Results for crystals of two elements, elastic constant C12 and shear modulus

For 10 crystals of two elements I computed the elastic constant C12 and shear modulus with PET-OMat-S in UPET 0.3.1, and the results are collected in the table below.

| crystal | C12 (GPa) | shear modulus (GPa) |
|---|---|---|
| ZrZn2 (cubic Laves) | 62.58 | 55.41 |
| HfIr2 (cubic Laves) | 199.49 | 93.67 |
| SnC (zinc blende) | 78.88 | 87.69 |
| GeB4 (R-3m) | 100.43 | 106.36 |
| CoAg (NiAs type) | 122.35 | 43.50 |
| Li7Mo (Fm-3m) | 20.04 | 8.84 |
| MgO (P4_2/mnm) | 89.68 | 40.11 |
| NaPt2 (cubic Laves) | 90.57 | 55.62 |
| In3Fe (P4_2/mnm) | 51.49 | 39.82 |
| WGe2 (I4/mmm) | 112.31 | 123.76 |

Crystals with a higher elastic constant C12 tend to have a higher shear modulus as well, though the trend is not strict. One pair that goes against the trend is CoAg and SnC. The elastic constant C12 is 122.35 GPa for CoAg and 78.88 GPa for SnC, while the shear modulus is 43.50 GPa and 87.69 GPa, so the shear modulus of CoAg is lower despite its higher elastic constant C12. The shear modulus is highest for WGe2, at 123.76 GPa, and lowest for Li7Mo, at 8.84 GPa.